Crystals that contain thorium: calculated Young's modulus, density of states near the Fermi level and elastic constant C13

The table below lists the Young's modulus, density of states near the Fermi level and elastic constant C13 of 6 crystals that contain thorium. All values were calculated with PBEsol in the unnamed plane-wave code.

```
crystal	structure	Young's modulus (GPa)	DOS within 0.2 eV of the Fermi level (states/eV per atom)	C13 (GPa)
ThNi2P2	P4/nmm	209.0	0.45	133.94
ThRu2Si2	I4/mmm	237.5	0.49	112.84
ThHg2	P6_3/mmc	100.5	0.52	62.38
ThFe2Si2	I4/mmm	235.8	0.64	106.50
ThCu2	P6/mmm	100.2	0.69	79.78
ThZn2	P6/mmm	103.4	1.00	69.56
```

On the whole, the elastic constant C13 increased with the Young's modulus, so that crystals with a higher Young's modulus mostly had a higher elastic constant C13. A comparison of ThRu2Si2 and ThNi2P2 gave a contrary result: ThRu2Si2 had a higher Young's modulus (237.5 GPa, against 209.0 GPa for ThNi2P2), but its elastic constant C13 was lower (112.84 GPa, against 133.94 GPa). Of the crystals in the table, ThRu2Si2 had the highest Young's modulus, at 237.5 GPa, and ThCu2 the lowest, at 100.2 GPa.